The following table contains the Young's modulus, Debye temperature and bulk modulus of 9 crystals that contain aluminium. These values were obtained by calculation with PET-OMat-S, run in UPET 0.3.1. No calculation was needed for the mean atomic mass, which was derived from the formula of each crystal.

\begin{tabular}{lrrrr}
\hline
crystal & Young's modulus (GPa) & elastic Debye temperature (K) & mean atomic mass (u) & bulk modulus (GPa) \\
\hline
Al2InB3Sb5As (P1) & 90 & 303.55 & 74 & 60.49 \\
TiAlBi2O6 (R3) & 114 & 335.34 & 59 & 109.43 \\
AlCu3 (Cu3Au type) & 123 & 364.26 & 54 & 120.22 \\
Al2CuRh (Heusler) & 138 & 385.37 & 55 & 151.57 \\
Al5GaAs4P2 (Cm) & 104 & 405.16 & 47 & 70.36 \\
MnAlRu6 (P4/mmm) & 245 & 414.87 & 86 & 230.46 \\
HfAl2 (cubic Laves) & 205 & 428.62 & 77 & 119.37 \\
NbAl6W (C2/m) & 215 & 508.81 & 55 & 133.32 \\
Al8SiCS2N4 (Amm2) & 174 & 683.63 & 24 & 122.56 \\
\hline
\end{tabular}

The highest bulk modulus in the table was that of MnAlRu6 (230.46 GPa), and the lowest was that of Al2InB3Sb5As (60.49 GPa). On the whole, where the bulk modulus was higher, the Young's modulus was higher too.

One exception was Al2CuRh, whose bulk modulus of 151.57 GPa was higher than the 119.37 GPa of HfAl2, while its Young's modulus, 138 GPa, was lower than that of HfAl2, 205 GPa. The Young's modulus of AlCu3 was 123 GPa and that of HfAl2 was 205 GPa, a clear difference, while their bulk modulus was nearly equal at 120.22 GPa and 119.37 GPa.